Calculated values only: maximum atomic spin moment and band gap of 7 single layers, obtained with FLEUR at the revPBE level. All calculations start from structures relaxed with PBEsol.

| crystal | max. spin moment of an atom (μB) | band gap (eV) |
|---|---|---|
| MnBr2 | 4.463 | 1.531 |
| VSnSe4 | 0.896 | 0.000 |
| Cr2Br3Cl3 | 2.763 | 1.756 |
| FeBr2 | 3.488 | 0.000 |
| CrBr3 | 2.787 | 1.698 |
| CrCl3 | 2.740 | 1.936 |
| HfVSe2S2 | 1.097 | 0.000 |

Averaged over the 3 crystals that contain chromium, the band gap is 1.797 eV, against 0.383 eV for the rest. Within this set, the band gap cannot be read off from the maximum atomic spin moment.